## A table of films that contain silicon with ionisation energy, surface energy, minimum direct gap and electron affinity

So we have 17 films that contain silicon. For each, the table shows the ionisation energy, surface energy, minimum direct gap and electron affinity, calculated with PBE. The code was GPAW 26.7.0.

\begin{tabular}{lrrrrrr}
\hline
crystal & crystal structure & film & ionisation energy (eV) & surface energy (J/m²) & minimum direct gap (eV) & electron affinity (eV) \\
\hline
MgSiN2(11-20) & P3m1 & 9.3 Å & 4.713 & 0.8 & 1.72 & 3.0 \\
SiS2(110) & I-42d & 9.5 Å & 6.756 & 0.6 & 2.48 & 4.3 \\
Si5SnC2(010) & Cm & 3.6 Å & 5.022 & 0.8 & 1.01 & 4.1 \\
MgSiP2(010) & Pna2\_1 & 8.1 Å & 5.596 & 0.7 & 1.67 & 4.0 \\
Si3GeSn2C4(11-20) & P3m1 & 3.4 Å & 4.696 & 0.8 & 0.90 & 3.8 \\
SiGe2C3(010) & Cm & 9.6 Å & 4.618 & 1.1 & 0.39 & 4.5 \\
ZnSiP2(110) & I-42d & 9.6 Å & 5.585 & 0.8 & 1.14 & 4.6 \\
SnSiO4(110) & I4\_1/amd & 7.0 Å & 7.853 & 1.0 & 1.73 & 6.1 \\
ZnSiN2(11-20) & R-3m & 8.5 Å & 5.327 & 1.5 & 1.25 & 4.1 \\
TiSiC2(10-10) & P6\_3mc & 14.0 Å & 4.788 & 1.9 & 0.53 & 4.3 \\
HfSiO4(10-10) & P6\_3mc & 5.1 Å & 7.588 & 0.4 & 4.46 & 3.1 \\
TiSiO4(110) & I4\_1md & 6.6 Å & 7.702 & 0.6 & 2.12 & 5.6 \\
HfSiC2(11-20) & P3m1 & 6.7 Å & 3.808 & 1.5 & 1.05 & 2.8 \\
SrGaSiH(11-20) & P3m1 & 8.4 Å & 4.061 & 0.8 & 0.75 & 3.4 \\
ZrSiC2(11-20) & P6\_3mc & 6.6 Å & 3.486 & 1.2 & 0.94 & 2.8 \\
In2Si2O7(110) & C2/m & 5.2 Å & 7.219 & 0.8 & 2.02 & 5.3 \\
NaLiSiH6(110) & F-43m & 10.0 Å & 4.761 & 0.3 & 1.76 & 3.0 \\
\hline
\end{tabular}

There are 4 crystals here that contain oxygen. On average their electron affinity is 5.0 eV, against 3.7 eV for the remaining ones. Put the electron affinity next to the ionisation energy. Mostly, when one goes up, so does the other. The trend isn't perfect. Compare SiGe2C3(010) with HfSiO4(10-10). Electron affinity: 4.5 eV and 3.1 eV. Ionisation energy: 4.618 eV and 7.588 eV. So SiGe2C3(010) has the larger electron affinity, but its ionisation energy is lower.